Table entries give the elastic constant C13, mean nearest-neighbour distance and elastic constant C33 for 9 crystals of space group R3m. These values come from PBEsol calculations carried out in Quantum ESPRESSO.

```
crystal,C13 (GPa),mean nearest-neighbour distance (Å),C33 (GPa)
KClO3,12,1.7709,14.8
CsBrO3,10,1.9869,24.5
Tl3SbSe3,19,2.8178,30.4
GeSnSeS,34,2.7323,58.5
HgZnTe2,30,2.6980,80.9
AlCdSbSe,32,2.5452,96.0
GaHgSbSe,32,2.5550,100.8
BeHgS2,53,2.1902,171.7
MgCdO2,80,2.0238,206.1
```

No clear trend connects the mean nearest-neighbour distance with the elastic constant C13 here. With mean nearest-neighbour distances of 1.9869 Å and 2.0238 Å, CsBrO3 and MgCdO2 are close in mean nearest-neighbour distance. In elastic constant C13 they are far apart, at 10 GPa and 80 GPa. The mean nearest-neighbour distance ranges from 1.7709 Å for KClO3 to 2.8178 Å for Tl3SbSe3.